**Crystals that contain arsenic compared by band gaps**

Unnamed-code calculations at the HSE06 level gave the band gaps of the 9 crystals that contain arsenic listed here. Crystal structures come from a prior relaxation with LDA. Mean atomic masses are taken from the formula and were not calculated.

```
crystal,mean atomic mass (u),band gap (eV)
Ga2AsP (P3m1),61.34,2.0
Al2InBAs4 (R3m),59.91,0.2
In2AsP (P3m1),83.88,1.0
AlGa4In3As8 (R3m),78.11,1.0
GaAlAs2 (P-4m2),61.64,2.0
Ga2In3As2P3 (Imm2),72.67,1.4
Zn2AsBr (R3m),71.40,0.3
In4SbAs3 (P-43m),100.73,0.4
NbAsO4 (Cmmm),38.64,0.8
```

Averaged over the 4 crystals that contain gallium, the band gap is 1.6 eV. The remaining crystals average 0.5 eV. There is no evident relation between band gap and mean atomic mass in these data.